The table lists the density of states near the Fermi level, degree of spin polarisation near the Fermi level and maximum atomic spin moment of 6 crystals of two elements, calculated with rev-vdW-DF2 in VASP 6.6.1. Before these calculations, the structures were relaxed with r2SCAN. The mean atomic mass needs no calculation beyond the formula itself.

| crystal | structure | mean atomic mass (u) | DOS within 0.2 eV of the Fermi level (states/eV per atom) | degree of spin polarisation (%) | max. spin moment of an atom (μB) |
|---|---|---|---|---|---|
| Co7Ir3 | P3m1 | 98.92 | 1.070 | 22.5 | 1.6 |
| Co4W | I4/m | 83.91 | 1.347 | 23.7 | 1.0 |
| Al3Fe4 | I4/mmm | 43.48 | 0.649 | 17.2 | 2.2 |
| VAg3 | Cu3Au type | 93.64 | 0.707 | 33.2 | 2.6 |
| VCu3 | P6_3/mmc | 60.40 | 0.909 | 10.1 | 1.4 |
| VO2 | rutile | 27.65 | 0.522 | 89.6 | 1.0 |

On the whole, the density of states near the Fermi level is higher where the mean atomic mass is higher. The tendency does not hold for Co7Ir3 and Co4W. Although Co7Ir3 has the higher mean atomic mass of the two (98.92 u, 83.91 u), its density of states near the Fermi level of 1.070 states/eV per atom is lower than the 1.347 states/eV per atom of Co4W. The density of states near the Fermi level ranges from 0.522 states/eV per atom for VO2 to 1.347 states/eV per atom for Co4W.